**Computed density of states near the Fermi level and defect formation energy for hafnium vacancies in crystals that contain carbon**

Calculated with r2SCAN in the unnamed code, the density of states near the Fermi level and defect formation energy of 10 hafnium vacancies in crystals that contain carbon are summarized in the following table.

| crystal | crystal structure | defect | DOS within 0.4 eV of the Fermi level (states/eV per atom) | defect formation energy (eV) |
|---|---|---|---|---|
| Hf2CO | R-3m | Hf vacancy, cell of 27 atoms | 0.23 | 1.810 |
| HfTaNbC3 | Imm2 | Hf vacancy, cell of 29 atoms | 0.24 | 5.722 |
| HfTi2CN2 | Imm2 | Hf vacancy, cell of 29 atoms | 0.27 | 4.668 |
| Hf2TaNbC4 | C2/m | Hf vacancy (site 1 of 3), cell of 31 atoms | 0.21 | 6.515 |
| HfTa2NbC4 | C2/m | Hf vacancy, cell of 31 atoms | 0.25 | 5.236 |
| Hf3NbC4 | R-3m | Hf vacancy (site 2 of 2), cell of 31 atoms | 0.27 | 9.211 |
| ZrHf2TiC2N2 | P4/mmm | Hf vacancy, cell of 31 atoms | 0.24 | 6.494 |
| Hf2CN | P-3m1 | Hf vacancy, cell of 35 atoms | 0.26 | 6.063 |
| Zr2Hf4C3N3 | Cm | Hf vacancy (next to 3 C and 3 N), cell of 23 atoms | 0.14 | 5.466 |
| Hf6C5 | C2/m | Hf vacancy (site 1 of 2), cell of 32 atoms | 0.23 | 5.304 |

No clear relation between defect formation energy and density of states near the Fermi level is apparent in this table. For the neutral defects studied, energies are given relative to the pure elements, with which atoms are exchanged.